### Computed change in volume per atom, density of states near the Fermi level and distance to the site's neighbours of point defects in crystals that contain antimony

All values in the following table come from PBE calculations in Quantum ESPRESSO and give the change in volume per atom, density of states near the Fermi level and distance to the site's neighbours of 7 point defects in crystals that contain antimony.

```
crystal,crystal structure,defect,change in volume (%),DOS within 0.4 eV of the Fermi level (states/eV per atom),mean distance to neighbours (Å)
MnCrSb2,P-3m1,25% V,0.663,0.7,2.78
Mn2BiSb,P-6m2,12.5% Pb,-0.457,0.6,2.83
Ta3Sb,Pm-3n,"Sn-doped, cell of 32 atoms",0.148,0.5,2.97
AlIn3Sb3As,Pmmm,16.7% Cd,-0.529,0.5,3.06
Hf2CuSb3,P-4m2,"Pb-doped, cell of 24 atoms",2.791,0.5,3.01
YSb,rock salt,25% Sn,0.226,0.4,3.10
Ag3Sb,Pmm2,16.7% Cd,3.495,0.3,3.08
```

YSb with 25% Sn shows the largest distance to the site's neighbours in this set, 3.10 Å, and MnCrSb2 with 25% V the smallest, 2.78 Å. The density of states near the Fermi level and the distance to the site's neighbours broadly move in opposite directions here, with a higher density of states near the Fermi level typically paired with a smaller distance to the site's neighbours. The tendency does not hold for YSb with 25% Sn and Ag3Sb with 16.7% Cd. Although the density of states near the Fermi level of YSb with 25% Sn is higher (0.4 states/eV per atom against 0.3 states/eV per atom), its distance to the site's neighbours is larger than that of Ag3Sb with 16.7% Cd (3.10 Å against 3.08 Å).